### A look at distance to the site's neighbours and density of states near the Fermi level in point defects in crystals that contain niobium

None of the values below were measured. The distance to the site's neighbours and density of states near the Fermi level of these 13 point defects in crystals that contain niobium were calculated with PBE in VASP 6.6.1.

```
crystal	crystal structure	defect	mean distance to neighbours (Å)	DOS within 0.4 eV of the Fermi level (states/eV per atom)
Nb4FeSi	P4/mcc	Ga-doped, cell of 24 atoms	2.703	1.040
NbAl2Ni	I-4m2	Hg-doped, cell of 36 atoms	2.818	0.811
TiNbN2	Pmm2	6.25% C	2.209	0.605
ScTaNb2Re2	Imm2	25% Zr	2.745	0.603
Ti4NbN5	Immm	20% O	2.199	0.508
NbVCN	R3m	14.3% Sb	2.200	0.470
NbAl10W	P312	10% Cd	2.908	0.459
TaNb2CN2	P3m1	Zr-doped, cell of 24 atoms	2.307	0.439
Ti5Nb2C3N4	R3m	8.33% O	2.258	0.353
TaNbP2	Pmm2	25% Hf	2.612	0.334
TiTaNbAl9	Fmm2	11.1% In	2.888	0.279
Ba2TiNbO6	P4/mmm	Y-doped, cell of 30 atoms	2.818	0.258
NbN	Amm2	12.5% Ta, −1.2% biaxial strain in the (10-10) plane	2.211	0.124
```

Ga-doped Nb4FeSi tops the list for density of states near the Fermi level with 1.040 states/eV per atom, while NbN with 12.5% Ta comes last with 0.124 states/eV per atom. No clear pattern links distance to the site's neighbours and density of states near the Fermi level among these crystals. Ti4NbN5 with 20% O and NbN with 12.5% Ta have nearly the same distance to the site's neighbours, 2.199 Å and 2.211 Å, but clearly different densities of states near the Fermi level: 0.508 states/eV per atom and 0.124 states/eV per atom.